The table lists the product of resistivity and mean free path and Drude plasma energy of 8 elemental crystals, calculated with LDA in FLEUR MaX-R8.1. Before these calculations, all structures had been relaxed with PBEsol.

| crystal | structure | resistivity × mean free path (×10⁻¹⁶ Ω m²) | Drude plasma energy (eV) |
|---|---|---|---|
| Zn | hcp | 9.54 | 9.08 |
| In | hcp | 7.50 | 9.89 |
| Nb | bcc | 3.82 | 9.43 |
| Ir | fcc | 3.66 | 10.77 |
| Mg | hcp | 9.32 | 7.87 |
| Na | bcc | 14.03 | 6.03 |
| Be | hcp | 19.65 | 5.60 |
| Hf | hcp | 13.53 | 4.24 |

The highest Drude plasma energy in the table belongs to Ir (10.77 eV), the lowest to Hf (4.24 eV). Most crystals with a larger product of resistivity and mean free path show a lower Drude plasma energy, although the pattern is not strict. Against this tendency, Zn combines a larger product of resistivity and mean free path than Mg (9.54 ×10⁻¹⁶ Ω m² against 9.32 ×10⁻¹⁶ Ω m²) with a Drude plasma energy that is higher (9.08 eV against 7.87 eV).